### On the elastic constant C12 and maximum zone-centre phonon frequency without LO shift of crystals of space group P-3m1

The table below lists the elastic constant C12 and maximum zone-centre phonon frequency without LO shift of 16 crystals of space group P-3m1, all calculated at the PET-MAD-S 1.6 level with UPET.

| crystal | C12 (GPa) | max. phonon at Γ, no LO shift (cm⁻¹) |
|---|---|---|
| Rb2LiRhBr6 | 9.17 | 294 |
| KTlBr2 | 12.61 | 131 |
| KTlCl2 | 13.38 | 151 |
| SrAl2Ga2 | 31.31 | 263 |
| Cd6Te5Se | 34.08 | 132 |
| Hf4Al2CN | 51.76 | 612 |
| InAu3Ge4 | 55.67 | 175 |
| Y2GaInSe6 | 65.33 | 275 |
| Be2CdN2 | 84.65 | 698 |
| Zr6CN5 | 110.37 | 556 |
| Zr2HfN3 | 110.99 | 501 |
| Hf6CN5 | 118.95 | 595 |
| LiCu3Si2 | 124.72 | 402 |
| TaNb2C3 | 129.19 | 564 |
| Sc2GaN3 | 135.60 | 696 |
| Ti6CN5 | 139.58 | 625 |

The extremes of elastic constant C12 are found in Ti6CN5 (139.58 GPa) and Rb2LiRhBr6 (9.17 GPa). There is a general tendency for the elastic constant C12 to be higher in those crystals whose maximum zone-centre phonon frequency without LO shift is higher. The tendency does not hold for Hf4Al2CN and LiCu3Si2. Although the maximum zone-centre phonon frequency without LO shift of Hf4Al2CN is higher (612 cm⁻¹ as against 402 cm⁻¹), its elastic constant C12 of 51.76 GPa is lower than the 124.72 GPa of LiCu3Si2. A mean elastic constant C12 of 107.41 GPa is found for the 7 crystals that contain nitrogen, and one of 52.83 GPa for the remaining crystals. Down the group, the elastic constant C12 follows no single direction: Ti6CN5 139.58 GPa, Zr6CN5 110.37 GPa, Hf6CN5 118.95 GPa.